# Computed elastic constant C13 and formation energy for crystals that contain bismuth

The table collects PBE+D3 results from CP2K 2026.2 for the elastic constant C13 and formation energy of 7 crystals that contain bismuth.

| crystal | C13 (GPa) | formation energy (eV/atom) |
|---|---|---|
| BiSbTe2Se (R3m) | 14.8 | -0.280 |
| Ca4BiAs (I4mm) | 15.6 | -0.879 |
| BiSb3S6 (R3m) | 17.3 | -0.288 |
| Ba2Ag2BiP (P-6m2) | 18.3 | -0.664 |
| Bi2Se3 (R-3m) | 19.1 | -0.399 |
| BiTe (P-3m1) | 24.1 | -0.235 |
| Lu2BiAs (R-3m) | 50.4 | -1.125 |

Across the table, the elastic constant C13 does not follow the formation energy in any clear way. The highest elastic constant C13 belongs to Lu2BiAs, with 50.4 GPa. At the other end, the elastic constant C13 of BiSbTe2Se is lowest, with 14.8 GPa.